# Poisson's ratio and transverse speed of sound of crystals that contain germanium from calculation

In the following table you will find 9 crystals that contain germanium together with their Poisson's ratio and transverse speed of sound. All of these numbers were calculated with BEEF-vdW in VASP.

| crystal | Poisson's ratio | transverse speed of sound (km/s) |
|---|---|---|
| Ti4PdPt3Ge4 (P-43m) | 0.3352 | 2.372 |
| Ca6SiGeO2 (Fm-3m) | 0.1618 | 4.110 |
| TiZn2GeO6 (R3) | 0.2899 | 3.871 |
| TaSi3Ge4 (P-43m) | 0.3269 | 2.317 |
| W2SiGe3 (Amm2) | 0.1787 | 3.610 |
| Ti4Pd3PtGe4 (P-43m) | 0.3419 | 2.426 |
| RuGeO4 (Cmmm) | 0.2874 | 4.042 |
| Fe2CoGe (F-43m) | 0.3145 | 3.016 |
| Ca3GeO (Pm-3m) | 0.1590 | 3.861 |

I find the highest Poisson's ratio for Ti4Pd3PtGe4, 0.3419, and the lowest for Ca3GeO, 0.1590. On the whole, the transverse speed of sound is lower where the Poisson's ratio is higher, though not in every case. Compare TiZn2GeO6 with W2SiGe3. Although TiZn2GeO6 has the higher Poisson's ratio, 0.2899 against 0.1787, its transverse speed of sound of 3.871 km/s is higher than that of W2SiGe3, 3.610 km/s.

Calculations of this kind do not show whether all of these crystals can be made, and some of them exist only on paper.